In this exercise we work with 7 crystals that contain indium, whose Poisson's ratio, Young's modulus and minimum optical phonon frequency were computed at the PET-OMat-S level in UPET 0.3.1.

```
crystal    structure  Poisson's ratio  Young's modulus (GPa)  min. optical phonon at Γ (cm⁻¹)
Al3InNi4       Im-3m             0.32                  160.6                               84
Li2InPTe      P4/mmm             0.32                   41.6                               45
Ga2InSbP2      I-4m2             0.25                   83.5                               61
InCu9Sn2       P-6m2             0.42                   41.2                               27
Ga2InSbN2       Imm2             0.29                   98.5                               60
In4CoCu7       P-3m1             0.42                   47.8                               24
La3InN         Pm-3m             0.24                  100.5                               79
```

As a rule, though not without exceptions, a higher Young's modulus goes together with a higher minimum optical phonon frequency in this table. Ga2InSbN2 runs against this trend. Its Young's modulus is higher than that of Ga2InSbP2 (98.5 GPa against 83.5 GPa), yet its minimum optical phonon frequency is lower (60 cm⁻¹ against 61 cm⁻¹). Of all entries, Al3InNi4 shows the highest Young's modulus (160.6 GPa), while InCu9Sn2 shows the lowest (41.2 GPa). Whether every one of these crystals can actually be made is not shown by such calculations. Some exist only on paper.